This table gives calculated formation energy, lattice parameter a and density for 9 crystals of space group P6_322. The method is PBE, and the program is VASP 6.6.1. No calculation enters the mean atomic mass, which is fixed by the formula of each crystal.

| crystal | formation energy (eV/atom) | a (Å) | mean atomic mass (u) | density (g/cm³) |
|---|---|---|---|---|
| Cu5W | 0.34 | 4.52 | 83.6 | 10.85 |
| Ni3C | 0.03 | 4.58 | 47.0 | 7.92 |
| Cu3N | 0.42 | 4.80 | 51.2 | 7.55 |
| CrAl5 | -0.10 | 4.83 | 31.2 | 3.51 |
| Al5W | -0.16 | 4.91 | 53.1 | 5.71 |
| NbAl5 | -0.21 | 5.01 | 38.0 | 3.85 |
| LiMnF3 | -2.58 | 5.18 | 23.8 | 3.51 |
| Ni3P | -0.17 | 5.26 | 51.8 | 6.90 |
| Zr3N | -0.95 | 5.66 | 71.9 | 6.52 |

Cu3N has the highest formation energy in the table, 0.42 eV/atom, and LiMnF3 has the lowest, at -2.58 eV/atom. As a rule, though not without exceptions, a higher formation energy goes with a smaller lattice parameter a in this table. The tendency does not hold for Cu3N and Cu5W. The formation energy of Cu3N is higher (0.42 eV/atom against 0.34 eV/atom), but its lattice parameter a is larger (4.80 Å against 4.52 Å).